Listed here are the static permittivity, density, electronic permittivity and band gap of 6 crystals of four elements. All values were obtained from r2SCAN calculations run in the unnamed code.

```json
[
  {"crystal": "Al2Ga4P5N (C2)", "static relative permittivity": 11.58, "density (g/cm³)": 3.8, "electronic relative permittivity": 8.7, "band gap (eV)": 1.3},
  {"crystal": "Zr3TiN4O2 (Amm2)", "static relative permittivity": 17.67, "density (g/cm³)": 4.0, "electronic relative permittivity": 5.8, "band gap (eV)": 1.6},
  {"crystal": "Cd2SiGeN4 (I-4)", "static relative permittivity": 11.21, "density (g/cm³)": 6.4, "electronic relative permittivity": 5.7, "band gap (eV)": 1.7},
  {"crystal": "Cs2Ca2SbAs (P4mm)", "static relative permittivity": 10.89, "density (g/cm³)": 3.7, "electronic relative permittivity": 5.5, "band gap (eV)": 2.1},
  {"crystal": "Zn4SiSnO8 (F-43m)", "static relative permittivity": 14.34, "density (g/cm³)": 6.0, "electronic relative permittivity": 4.1, "band gap (eV)": 2.0},
  {"crystal": "La2SiGeO7 (Cm)", "static relative permittivity": 11.33, "density (g/cm³)": 4.9, "electronic relative permittivity": 3.3, "band gap (eV)": 4.9}
]
```

- A higher electronic permittivity mostly goes together with a smaller band gap in this table.
- An exception is found for Cs2Ca2SbAs and Zn4SiSnO8: Cs2Ca2SbAs has the higher electronic permittivity of the two (5.5 against 4.1), yet its band gap is larger (2.1 eV against 2.0 eV).
- The 3 crystals that contain nitrogen have a mean band gap of 1.5 eV. For the remaining crystals it is 3.0 eV.

Calculations of this type do not establish that the crystals can be made, and a number of them exist only on paper.